## Results for crystals of two elements: formation energy, elastic constant C12 and elastic constant C11

This table holds calculated formation energy, elastic constant C12 and elastic constant C11 for 19 crystals of two elements. The method was SevenNet-0, run in SevenNet.

| crystal | structure | formation energy (eV/atom) | C12 (GPa) | C11 (GPa) |
|---|---|---|---|---|
| HfAg3 | Cu3Au type | 0.0189 | 91.64 | 124.82 |
| AlCu | CsCl type | -0.1863 | 109.75 | 56.44 |
| HfO2 | P4_2/nmc | -3.5343 | 223.88 | 348.31 |
| Co3Pd2 | I4/mmm | 0.0332 | 98.25 | 256.38 |
| In2Cd | antifluorite | 0.0025 | 37.10 | 42.73 |
| NiPt | P4/mmm | -0.1072 | 126.16 | 371.53 |
| NaAg | CsCl type | -0.0054 | 25.62 | 18.23 |
| Hf8C5 | R-3m | -0.8367 | 123.79 | 301.07 |
| Si9C | I-4 | 0.1183 | 66.35 | 137.68 |
| MgZn2 | cubic Laves | -0.1242 | 50.28 | 65.97 |
| WAs | I4_1md | 0.0612 | 231.00 | 215.67 |
| MnAl3 | Cu3Au type | -0.1996 | 81.45 | 93.72 |
| NiTe | NiAs type | -0.1991 | 115.38 | 136.45 |
| NiAg3 | Cu3Au type | 0.1717 | 80.61 | 109.54 |
| Si5Ge3 | P-43m | -0.0092 | 57.69 | 119.88 |
| SiO2 | P3_221 | -2.8378 | -0.79 | 82.44 |
| KP2 | cubic Laves | 0.0524 | 71.80 | 123.69 |
| ZrRh | CsCl type | -0.7435 | 168.48 | 156.58 |
| ZnAg | CsCl type | -0.0533 | 89.99 | 83.58 |

The elastic constant C12 ranges from -0.79 GPa for SiO2 to 231.00 GPa for WAs. In most pairs of crystals, the one with the higher elastic constant C12 also has the higher elastic constant C11. AlCu is an exception. Its elastic constant C12 is higher than that of Si9C, 109.75 GPa against 66.35 GPa. Yet its elastic constant C11 is lower, 56.44 GPa against 137.68 GPa. The crystals that contain silicon number 3. They have a mean elastic constant C12 of 41.08 GPa. For the rest it is 107.82 GPa.